Crystals that contain tantalum: volume per atom and formation energy

For this part of the report we calculated the volume per atom and formation energy of 11 crystals that contain tantalum using r2SCAN+D3(BJ)-ATM in the unnamed plane-wave code, and the results are collected in the table. Only the mean atomic mass is not a calculated result here. It follows from the formula alone.

| crystal | structure | volume per atom (Å³) | formation energy (eV/atom) | mean atomic mass (u) |
|---|---|---|---|---|
| TaWS4 | Cm | 18.760 | -1.13 | 82.17 |
| TaNbSe5 | P1 | 26.447 | -0.59 | 95.53 |
| K3Ta2NbSe9 | P4/mmm | 26.042 | -0.93 | 85.52 |
| Ta5Nb | P2/m | 17.896 | 0.00 | 166.28 |
| YTaO4 | C2/c | 12.182 | -3.59 | 55.64 |
| TaAgO3 | R-3c | 12.043 | -2.24 | 67.36 |
| Li2TaNbO6 | R-3 | 10.505 | -2.87 | 38.37 |
| Ta2Se5 | C2/c | 24.134 | -0.66 | 108.11 |
| YTaO4 | P2_1 | 11.773 | -3.51 | 55.64 |
| TaS2 | P6_3/mmc | 19.766 | -1.28 | 81.69 |
| TaNO | P2_1/c | 10.616 | -2.21 | 70.32 |

Crystals with a larger volume per atom mostly also have a higher mean atomic mass. One case that goes against this is K3Ta2NbSe9 compared with Ta5Nb. With a volume per atom of 26.042 Å³ against 17.896 Å³, K3Ta2NbSe9 has the larger volume per atom, but its mean atomic mass of 85.52 u is lower than the 166.28 u of Ta5Nb. We split the table into the 3 crystals that contain selenium and the others. The mean volume per atom is 25.541 Å³ for the first group and 14.193 Å³ for the second. TaNbSe5 comes out with the largest volume per atom in the table, 26.447 Å³, while Li2TaNbO6 has the smallest, 10.505 Å³.